Below are 14 crystals that contain aluminium. For each one, UPET 0.3.1 calculations at the PET-OMat-S level give the volume per atom and minimum optical phonon frequency shown.

```
crystal     structure  volume per atom (Å³)  min. optical phonon at Γ (cm⁻¹)
Al3InN4         Pm-3m                   9.8                            168.1
Al2CO           I-42d                  11.4                            260.7
Al3Ni3CuPt       P4mm                  12.4                             80.6
Al4Co2NiPt     P4/mmm                  12.5                             67.2
CaAl2C2         P-3m1                  13.1                            195.9
InAlN2           P3m1                  13.2                            148.2
Al3CuRu2         Cmmm                  13.4                            133.2
Ti2Al3Co3         R3m                  14.3                             35.6
LiAl2AuPd4       R-3m                  14.7                             80.5
Al6CoNiRu        Imm2                  15.8                             83.9
Ta3Al           Pm-3n                  17.6                             75.9
AlInBAs3           Cm                  21.6                             69.8
AlGa2BiP4          Pm                  23.2                             48.6
Al2GaSb2As         Pm                  27.9                             45.5
```

As the minimum optical phonon frequency rises, the volume per atom tends to fall. Compare Al6CoNiRu and Al4Co2NiPt: the minimum optical phonon frequency is 83.9 cm⁻¹ for Al6CoNiRu and 67.2 cm⁻¹ for Al4Co2NiPt, while the volume per atom is 15.8 Å³ and 12.5 Å³. So Al6CoNiRu has the higher minimum optical phonon frequency but a larger volume per atom. Al2GaSb2As has the largest volume per atom in the table, 27.9 Å³, and Al3InN4 has the smallest, 9.8 Å³.